Calculated effective electron mass and minimum direct gap of crystals of two elements

For 9 crystals of two elements, the table gives the effective electron mass and minimum direct gap as calculated with PBE+D3(BJ) in PySCF 2.15.1. The crystal structures had been relaxed beforehand with PBEsol. Unlike the other columns, the mean atomic mass is fixed by the formula alone.

```
crystal,mean atomic mass (u),electron mass (mₑ),minimum direct gap (eV)
InP (zinc blende),72.9,0.05,0.6
InP (wurtzite),72.9,0.06,0.7
CdTe (zinc blende),120.0,0.06,0.8
GaP (wurtzite),50.3,0.18,1.4
AlSb (zinc blende),74.4,0.33,1.6
GaN (wurtzite),41.9,0.17,1.9
AlP (wurtzite),29.0,0.32,2.5
BP (wurtzite),20.9,0.34,2.8
AlN (wurtzite),20.5,0.31,4.3
```

At the extremes of effective electron mass stand BP with 0.34 mₑ and InP (zinc blende) with 0.05 mₑ. A larger minimum direct gap mostly goes with a larger effective electron mass.

An exception is AlN: its minimum direct gap is larger than that of AlSb (4.3 eV against 1.6 eV), yet its effective electron mass is smaller (0.31 mₑ against 0.33 mₑ). A mean effective electron mass of 0.32 mₑ holds for the 3 crystals that contain aluminium, and one of 0.14 mₑ for the others. The series BP 0.34 mₑ, AlP 0.32 mₑ, GaP 0.18 mₑ, InP (wurtzite) 0.06 mₑ changes one element down a group, and the effective electron mass decreases at each step.